The table lists maximum shift of a host atom and gap between filled and empty levels for 10 point defects in crystals that contain selenium, calculated at the rev-vdW-DF2 level with VASP.

```
crystal     crystal structure                                             defect  max. shift of a host atom (Å)  gap between filled and empty levels (eV)
WMoSe4                   Pmmn                 W-on-Mo antisite, cell of 24 atoms                          0.006                                      0.87
CrMoSe2S2                P3m1  Se-on-S antisite (next to 3 Cr), cell of 24 atoms                          0.043                                      0.17
W2Se3S                   P3m1         Se vacancy (site 1 of 3), cell of 23 atoms                          0.080                                      0.29
W2TeSeS2                 P3m1                       Te vacancy, cell of 23 atoms                          0.132                                      0.25
W2Mo2TeSe7                 Pm         Se vacancy (site 6 of 7), cell of 23 atoms                          0.138                                      0.54
SnSe2               CdI2 type                   H interstitial, cell of 28 atoms                          0.258                                      0.00
Mo4Te6SeS                P3m1   S-on-Mo antisite (site 4 of 4), cell of 36 atoms                          0.312                                      0.00
Al4Se3S                    Cm                 Al-on-S antisite, cell of 32 atoms                          0.589                                      0.08
GaInSe2                   R3m                       Ga vacancy, cell of 27 atoms                          1.206                                      0.00
AlPSe4                   I222                       Al vacancy, cell of 35 atoms                          2.023                                      0.06
```

The 4 crystals that contain tungsten have a mean gap between filled and empty levels of 0.49 eV, against 0.05 eV for the rest. Crystals with a larger maximum shift of a host atom mostly have a smaller gap between filled and empty levels. The trend does not hold for the Se vacancy in W2Mo2TeSe7 and the Se-on-S antisite in CrMoSe2S2: with a larger maximum shift of a host atom (0.138 Å against 0.043 Å), the Se vacancy in W2Mo2TeSe7 has a larger gap between filled and empty levels (0.54 eV against 0.17 eV).